The table lists the substitution energy and distance to the site's neighbours of 9 point defects in crystals that contain tellurium. All values were calculated with PET-MAD-S 1.6 in UPET.

<table>
<tr><th>crystal</th><th>crystal structure</th><th>defect</th><th>substitution energy (eV)</th><th>mean distance to neighbours (Å)</th></tr>
<tr><td>Cd7HgTe2Se6</td><td>Amm2</td><td>As-doped, cell of 32 atoms</td><td>1.735</td><td>2.5634</td></tr>
<tr><td>PdTe</td><td>NiAs type</td><td>S-doped, cell of 32 atoms</td><td>0.559</td><td>2.7037</td></tr>
<tr><td>SnPb2TeS2</td><td>P3m1</td><td>Bi-doped, cell of 24 atoms</td><td>2.063</td><td>3.1458</td></tr>
<tr><td>Zn2TeSe</td><td>P-4m2</td><td>Bi-doped, cell of 32 atoms</td><td>2.035</td><td>2.6155</td></tr>
<tr><td>GeSb2Te3Se</td><td>–</td><td>I-doped, sheet, cell of 28 atoms</td><td>-0.512</td><td>3.0782</td></tr>
<tr><td>SnPb2TeSe2</td><td>C2/m</td><td>Sb-doped, cell of 30 atoms</td><td>0.844</td><td>3.0082</td></tr>
<tr><td>Ga3Te4</td><td>I4_1/amd</td><td>Ge-doped, cell of 28 atoms</td><td>0.592</td><td>2.9286</td></tr>
<tr><td>Hf3TiTe8</td><td>–</td><td>As-doped, sheet, cell of 36 atoms</td><td>0.957</td><td>2.5810</td></tr>
<tr><td>CdPbTeS</td><td>R3m</td><td>Al-doped, cell of 28 atoms</td><td>-0.168</td><td>2.7858</td></tr>
</table>

In this set, the distance to the site's neighbours does not follow the substitution energy in any clear way. The substitution energy is highest for Bi-doped SnPb2TeS2, with 2.063 eV. It is lowest for I-doped GeSb2Te3Se, with -0.512 eV. Defect energies refer to neutral defects. The reference for added or removed atoms is the pure elements.